# Crystals of two elements: band gap and density

The table lists band gap and density for 6 crystals of two elements, calculated with HSE06+D3 in VASP 6.6.1. Mean atomic masses come from the chemical formulas, not from the calculations.

```
crystal        band gap (eV)  density (g/cm³)  mean atomic mass (u)
H3C5 (P2_1/c)           3.29              1.4                  7.88
GaS (R-3m)              2.59              3.8                 50.89
GaSe (R-3m)             1.76              4.9                 74.35
InBr3 (C2/m)            3.84              4.5                 88.63
GaTe (R-3m)             0.90              5.3                 98.66
Sb2Te3 (R-3m)           0.37              6.5                125.26
```

The band gap ranges from 0.37 eV for Sb2Te3 to 3.84 eV for InBr3. On the whole, the band gap is smaller for crystals whose density is higher. The tendency fails for InBr3 compared with H3C5. Its density is higher (4.5 g/cm³ against 1.4 g/cm³), but its band gap is larger (3.84 eV against 3.29 eV).